## Table of band gap, mean nearest-neighbour distance and linear thermal expansion coefficient at 300 K for crystals of space group P-43m

VASP 6.6.1 calculations with PBEsol gave the band gap, mean nearest-neighbour distance and linear thermal expansion coefficient at 300 K of the 13 crystals of space group P-43m tabulated below.

```
crystal      band gap (eV)  mean nearest-neighbour distance (Å)  linear thermal expansion at 300 K (×10⁻⁶/K)
Al3Ga5Au4             0.00                                2.602                                           14
YSc3Ni4Bi4            0.18                                2.681                                           11
Cu3SbTe4              0.00                                2.693                                           18
Mg4Ni3AgSb4           0.00                                2.627                                           14
Mg4NiAg3Sb4           0.00                                2.675                                           15
Zn3BeTe4              1.77                                2.522                                            8
Nb4Fe3RuSb4           0.38                                2.567                                            6
Zn3HgSe4              0.56                                2.476                                            7
Be4TeSe3              1.86                                2.263                                            7
Mg4AgAu3Sb4           0.00                                2.775                                           15
BeHg3Te4              0.16                                2.598                                            7
Na7LiSe4              2.08                                2.869                                           28
Ge5C3                 0.00                                2.080                                            5
```

- Of these crystals, Na7LiSe4 has the largest linear thermal expansion coefficient at 300 K, at 28 ×10⁻⁶/K, and Ge5C3 the smallest linear thermal expansion coefficient at 300 K, at 5 ×10⁻⁶/K.
- Crystals with a larger mean nearest-neighbour distance mostly have a larger linear thermal expansion coefficient at 300 K.
- Nb4Fe3RuSb4 and Zn3HgSe4 run against the tendency. Nb4Fe3RuSb4 has the larger mean nearest-neighbour distance, 2.567 Å against 2.476 Å, yet the smaller linear thermal expansion coefficient at 300 K, 6 ×10⁻⁶/K against 7 ×10⁻⁶/K.
- The 3 crystals that contain beryllium have a mean linear thermal expansion coefficient at 300 K of 7 ×10⁻⁶/K, the others one of 13 ×10⁻⁶/K.

Measured band gaps are usually larger than those calculated with PBEsol.